The table lists the density of states near the Fermi level and work function of 9 films that contain cobalt, calculated with LDA in CP2K. The calculations rest on structures relaxed earlier with r2SCAN.

```
crystal        crystal structure    film  DOS within 0.2 eV of the Fermi level (states/eV per atom)  work function (eV)
CoSi2(111)              fluorite   9.2 Å                                                      0.730               5.329
CoNiSi4(100)                Pmmn   7.5 Å                                                      0.449               5.182
CoNi2Si6(100)               Immm   7.6 Å                                                      0.284               5.091
Al4GaCo5(110)             P4/mmm   8.0 Å                                                      0.758               5.046
Co2NiSi6(100)             I4/mmm   3.8 Å                                                      0.483               4.893
CoNiSiGe(110)               Pmm2   6.7 Å                                                      0.677               4.823
CoNiGe2(010)              Pmc2_1  17.6 Å                                                      0.384               4.489
Sc3CoC4(100)                Immm   8.5 Å                                                      0.618               3.995
LaCo2Ge2(100)             I4/mmm   6.0 Å                                                      0.923               3.915
```

Between the density of states near the Fermi level and the work function of these crystals there is no clear connection. The 5 crystals that contain silicon have a mean work function of 5.064 eV, the others one of 4.361 eV. Among these crystals, the work function is largest for CoSi2(111) (5.329 eV) and smallest for LaCo2Ge2(100) (3.915 eV).